### Formation energy and volume per atom for a set of crystals of space group C222 that contain silicon

Calculated with PET-OMat-S in UPET 0.3.1, the formation energy and volume per atom of 12 crystals of space group C222 that contain silicon are collected in the table below. No calculation is behind the mean atomic mass. It is fixed by the formula.

```
crystal        formation energy (eV/atom)  mean atomic mass (u)  volume per atom (Å³)
Ta2MoSi6                          −0.4599                  69.6                 14.30
Ta3Si4As2                         −0.3099                  89.4                 15.43
Zr2Ni2PtRuSi4                     −0.8129                  70.8                 14.84
Nb3Si4As2                         −0.4219                  60.1                 15.47
TiTa2Si6                          −0.4944                  64.3                 14.53
Hf3Si2Ge4                         −0.4171                  98.0                 17.41
V3Si4As2                          −0.3026                  46.1                 13.49
HfTi3Si8                          −0.5170                  45.6                 14.70
Hf2TaSi2Ge4                       −0.3802                  98.3                 16.81
HfTa2Si4Ge2                       −0.3934                  88.7                 15.73
Ti2Si3Ge                          −0.5054                  42.1                 14.65
Ta2NbSi2Ge4                       −0.3257                  89.1                 15.88
```

Of all entries, Hf3Si2Ge4 has the largest volume per atom at 17.41 Å³, while V3Si4As2 has the smallest at 13.49 Å³. Where mean atomic mass is higher, volume per atom is usually larger too. One exception: Ta2MoSi6 has the higher mean atomic mass (69.6 u against 45.6 u for HfTi3Si8), yet its volume per atom (14.30 Å³) is smaller than that of HfTi3Si8 (14.70 Å³). Likewise, Ta3Si4As2 shows a higher mean atomic mass than HfTa2Si4Ge2 (89.4 u vs. 88.7 u), while its volume per atom is smaller (15.43 Å³ vs. 15.73 Å³). Splitting the table, the 5 crystals that contain germanium average 16.10 Å³ in volume per atom, while the remaining ones average 14.68 Å³.